# Crystals of space group P-4m2 that contain arsenic and their lattice parameter a, density and elastic constant C11

Calculated values of lattice parameter a, density and elastic constant C11 are reported here for 6 crystals of space group P-4m2 that contain arsenic. They were obtained with Quantum ESPRESSO at the PBE level.

```json
[
  {"crystal": "Al2AsP", "a (Å)": 3.9726, "density (g/cm³)": 2.99, "C11 (GPa)": 141.7},
  {"crystal": "Al2SbAs", "a (Å)": 4.2268, "density (g/cm³)": 3.90, "C11 (GPa)": 108.6},
  {"crystal": "AlBAs2", "a (Å)": 3.6860, "density (g/cm³)": 4.20, "C11 (GPa)": 176.0},
  {"crystal": "Ga2AsP", "a (Å)": 3.9797, "density (g/cm³)": 4.57, "C11 (GPa)": 137.4},
  {"crystal": "AlInAs2", "a (Å)": 4.2047, "density (g/cm³)": 4.60, "C11 (GPa)": 106.2},
  {"crystal": "Al2BiAs", "a (Å)": 4.2904, "density (g/cm³)": 5.01, "C11 (GPa)": 87.0}
]
```

Across the table, the elastic constant C11 is highest for AlBAs2 (176.0 GPa) and lowest for Al2BiAs (87.0 GPa). There is a general tendency for the lattice parameter a to decrease as the elastic constant C11 increases. Al2SbAs and AlInAs2 provide a counterexample. The elastic constant C11 of Al2SbAs is higher (108.6 GPa against 106.2 GPa), but the lattice parameter a of Al2SbAs is larger (4.2268 Å against 4.2047 Å).

Calculations with PBE generally overestimate volumes slightly, which leads to densities somewhat below the measured ones.